Below are 13 crystals of three elements, each with its effective electron mass, minimum direct gap and formation energy as calculated with WC in GPAW.

| crystal | structure | electron mass (mₑ) | minimum direct gap (eV) | formation energy (eV/atom) |
|---|---|---|---|---|
| TiSiO4 | F-43m | 3.63 | 4.3 | -2.8813 |
| TiSi5N8 | F-43m | 1.43 | 3.2 | -1.0554 |
| LiSbS2 | P3m1 | 0.85 | 0.7 | -0.6034 |
| BPO4 | I-4 | 0.58 | 7.5 | -2.3371 |
| SiGe6O8 | F-43m | 0.55 | 2.4 | -1.4974 |
| TiInAu | half-Heusler | 0.55 | 0.8 | -0.3402 |
| CaAl2S4 | spinel | 0.51 | 2.6 | -1.3163 |
| KLuS2 | R-3m | 0.50 | 3.0 | -1.9039 |
| SiPb6O8 | F-43m | 0.43 | 2.3 | -1.4500 |
| Ca2MgS3 | P-3m1 | 0.43 | 3.2 | -1.9731 |
| YGaN2 | R-3m | 0.40 | 1.9 | -0.9222 |
| HgPbTe2 | P6_3mc | 0.11 | 0.5 | -0.1044 |
| SrAg2Te2 | P-3m1 | 0.09 | 0.8 | -0.7072 |

Crystals with a larger minimum direct gap mostly have a lower formation energy. TiSi5N8 departs from this tendency: its minimum direct gap is larger than that of SiGe6O8 (3.2 eV against 2.4 eV), yet its formation energy is higher (-1.0554 eV/atom against -1.4974 eV/atom). HgPbTe2 has the highest formation energy in the table, at -0.1044 eV/atom, and TiSiO4 the lowest, at -2.8813 eV/atom.